**Maximum shift of a host atom and gap between filled and empty levels of oxygen vacancies**

Calculated maximum shift of a host atom and gap between filled and empty levels for 7 oxygen vacancies. Method: PBEsol. Code: unnamed code.

```
crystal    crystal structure                                               defect  max. shift of a host atom (Å)  gap between filled and empty levels (eV)
YScSiO5                   C2           O vacancy (site 9 of 10), cell of 31 atoms                           0.21                                      2.64
MgZnO2                Pmc2_1            O vacancy (site 2 of 2), cell of 31 atoms                           0.29                                      2.18
Mg2ZnO3               P2_1/m  O vacancy (next to 4 Mg and 2 Zn), cell of 23 atoms                           0.26                                      1.96
ScZn3GaO6                R3m            O vacancy (site 1 of 6), cell of 32 atoms                           0.13                                      1.94
YNbO4                   P2/c            O vacancy (4-fold site), cell of 23 atoms                           0.10                                      0.86
SnO2                    Pbca            O vacancy (site 2 of 2), cell of 47 atoms                           0.17                                      0.50
Nb2O5                   Pbam            O vacancy (site 3 of 3), cell of 27 atoms                           0.49                                      0.00
```

For maximum shift of a host atom, the O vacancy in Nb2O5 is at the top with 0.49 Å and the O vacancy in YNbO4 at the bottom with 0.10 Å. No clear link between maximum shift of a host atom and gap between filled and empty levels in this table.